This section reports the ionisation energy, electron affinity and minimum direct gap of 9 films that contain oxygen. The values were computed at the RPBE level using SIESTA 5.4.2. The structures were not relaxed at the level used here. They were relaxed beforehand with PBEsol.

```
crystal         crystal structure    film  ionisation energy (eV)  electron affinity (eV)  minimum direct gap (eV)
Ga2O3(100)                   C2/m  11.9 Å                     6.9                    4.53                     2.33
NbVO5(010)                     Cm   5.6 Å                     6.2                    4.40                     1.88
Ti3Zn2O8(0001)               R-3m   9.4 Å                     6.5                    4.02                     2.62
TaCuO3(11-20)                R-3c   7.8 Å                     5.4                    4.00                     1.41
HfSnO4(010)                P2_1/m   5.2 Å                     5.7                    3.78                     2.04
KBrO4(001)                 I4_1/a   6.5 Å                     7.2                    3.75                     3.41
Al2O3(10-11)                 R-3c   7.9 Å                     7.2                    3.37                     3.86
PbSO3(010)                 P2_1/m   8.0 Å                     5.7                    3.12                     2.67
LaCuSeO(100)               P4/nmm   6.0 Å                     3.0                    1.87                     1.30
```

The minimum direct gap ranges from 1.30 eV for LaCuSeO(100) to 3.86 eV for Al2O3(10-11). In general, the ionisation energy rises with the minimum direct gap, though not in every case. The tendency does not hold for PbSO3(010) and Ga2O3(100): PbSO3(010) has the larger minimum direct gap, 2.67 eV against 2.33 eV, but a lower ionisation energy, 5.7 eV against 6.9 eV.